A table of lattice parameter c, mean nearest-neighbour distance, band gap and phonon-limited electron mobility at 300 K for crystals of space group I-4m2

I ran r2SCAN calculations in VASP for 7 crystals of space group I-4m2, and the table below gives the lattice parameter c, mean nearest-neighbour distance, band gap and phonon-limited electron mobility at 300 K that came out of them. Mobilities combine HSE06 bands (VASP) with GGA electron–phonon couplings (Quantum ESPRESSO).

```
crystal       c (Å)  mean nearest-neighbour distance (Å)  band gap (eV)  electron mobility at 300 K (cm²/(V s))
In3AsP2     17.8958                               2.5767           0.69                                  6259.8
Al2GaBiAs2  17.7421                               2.5239           0.70                                 12867.4
Al2InAs3    17.4612                               2.4927           1.58                                  3273.0
MgZn2SeS2   16.7072                               2.3866           2.60                                   377.2
Al2BAsP2    16.2423                               2.2362           1.01                                   421.2
Al3As2N     15.3200                               2.2135           0.66                                  1402.8
Ga2BP3      15.8162                               2.1995           0.91                                   227.5
```

The phonon-limited electron mobility at 300 K and the mean nearest-neighbour distance broadly go together here, so that a higher phonon-limited electron mobility at 300 K usually comes with a larger mean nearest-neighbour distance. Not every pair fits, though. Al3As2N has a phonon-limited electron mobility at 300 K of 1402.8 cm²/(V s) and MgZn2SeS2 one of 377.2 cm²/(V s), so Al3As2N is the one with the higher phonon-limited electron mobility at 300 K, and still its mean nearest-neighbour distance of 2.2135 Å is smaller than the 2.3866 Å of MgZn2SeS2. No crystal in the table has a phonon-limited electron mobility at 300 K above that of Al2GaBiAs2, which is 12867.4 cm²/(V s), or below that of Ga2BP3, which is 227.5 cm²/(V s).